### Mean nearest-neighbour distance and net spin moment per atom for a set of crystals of two elements

This table lists the mean nearest-neighbour distance and net spin moment per atom of 18 crystals of two elements. All values were calculated with r2SCAN in VASP 6.6.1.

```json
[
  {"crystal": "PrMg2 (I4_1/amd)", "mean nearest-neighbour distance (Å)": 3.290, "net moment per atom (μB)": 0.84},
  {"crystal": "RuGe2 (I4/mmm)", "mean nearest-neighbour distance (Å)": 2.655, "net moment per atom (μB)": 0.25},
  {"crystal": "Fe4Ni (Fmmm)", "mean nearest-neighbour distance (Å)": 2.443, "net moment per atom (μB)": 2.29},
  {"crystal": "MnS (wurtzite)", "mean nearest-neighbour distance (Å)": 2.444, "net moment per atom (μB)": 2.50},
  {"crystal": "Co3Mo (P-6m2)", "mean nearest-neighbour distance (Å)": 2.481, "net moment per atom (μB)": 1.20},
  {"crystal": "YCo5 (P6/mmm)", "mean nearest-neighbour distance (Å)": 2.489, "net moment per atom (μB)": 1.31},
  {"crystal": "NdN (rock salt)", "mean nearest-neighbour distance (Å)": 2.556, "net moment per atom (μB)": 1.50},
  {"crystal": "Cr5Te8 (C2/m)", "mean nearest-neighbour distance (Å)": 2.718, "net moment per atom (μB)": 1.11},
  {"crystal": "MnIn2 (P4/mmm)", "mean nearest-neighbour distance (Å)": 2.817, "net moment per atom (μB)": 1.13},
  {"crystal": "Fe3B (Pnma)", "mean nearest-neighbour distance (Å)": 2.102, "net moment per atom (μB)": 1.79},
  {"crystal": "ZrCo3 (Cu3Au type)", "mean nearest-neighbour distance (Å)": 2.633, "net moment per atom (μB)": 0.67},
  {"crystal": "VBe12 (I4/mmm)", "mean nearest-neighbour distance (Å)": 2.147, "net moment per atom (μB)": 0.05},
  {"crystal": "AuRh (P4/mmm)", "mean nearest-neighbour distance (Å)": 2.799, "net moment per atom (μB)": 0.56},
  {"crystal": "AlFe3 (Cu3Au type)", "mean nearest-neighbour distance (Å)": 2.574, "net moment per atom (μB)": 1.80},
  {"crystal": "CrTe (NiAs type)", "mean nearest-neighbour distance (Å)": 2.877, "net moment per atom (μB)": 2.00},
  {"crystal": "VO2 (P2_1/c)", "mean nearest-neighbour distance (Å)": 1.913, "net moment per atom (μB)": 0.33},
  {"crystal": "GdPt3 (Cu3Au type)", "mean nearest-neighbour distance (Å)": 2.913, "net moment per atom (μB)": 1.76},
  {"crystal": "VO2 (Pbcn)", "mean nearest-neighbour distance (Å)": 1.827, "net moment per atom (μB)": 0.33}
]
```

Of the crystals listed, MnS has the largest net spin moment per atom (2.50 μB) and VBe12 the smallest (0.05 μB). In this table the net spin moment per atom and the mean nearest-neighbour distance show no clear relation. A nearly equal net spin moment per atom does not mean a similar mean nearest-neighbour distance. Fe3B has 1.79 μB and 2.102 Å, GdPt3 has 1.76 μB and 2.913 Å.